This table holds calculated density and maximum zone-centre phonon frequency without LO shift for 8 crystals that contain oxygen. The calculations used SevenNet-0 and were run in SevenNet.

| crystal | density (g/cm³) | max. phonon at Γ, no LO shift (cm⁻¹) |
|---|---|---|
| Ce2SiSnO8 (I-4m2) | 5.38 | 821 |
| SrCaGe2O6 (P4/mmm) | 5.47 | 695 |
| Li2TaPO6 (R3) | 5.88 | 938 |
| SnTeO4 (Cmmm) | 6.29 | 649 |
| CeSc2PbO6 (R32) | 6.54 | 653 |
| TiIrO4 (Cmmm) | 7.68 | 712 |
| LaLuCO (R3m) | 8.56 | 492 |
| Au2PdPbO4 (I-4m2) | 10.89 | 449 |

Crystals with a higher density mostly have a lower maximum zone-centre phonon frequency without LO shift. The tendency does not hold for TiIrO4 and SnTeO4. Here TiIrO4 has the higher density, 7.68 g/cm³ against 6.29 g/cm³, but a higher maximum zone-centre phonon frequency without LO shift, 712 cm⁻¹ against 649 cm⁻¹. Li2TaPO6 and Au2PdPbO4 mark the two ends of the maximum zone-centre phonon frequency without LO shift range. The value is 938 cm⁻¹ for Li2TaPO6 and 449 cm⁻¹ for Au2PdPbO4. Calculations of this kind do not show whether all of these crystals can be made. Some exist only on paper.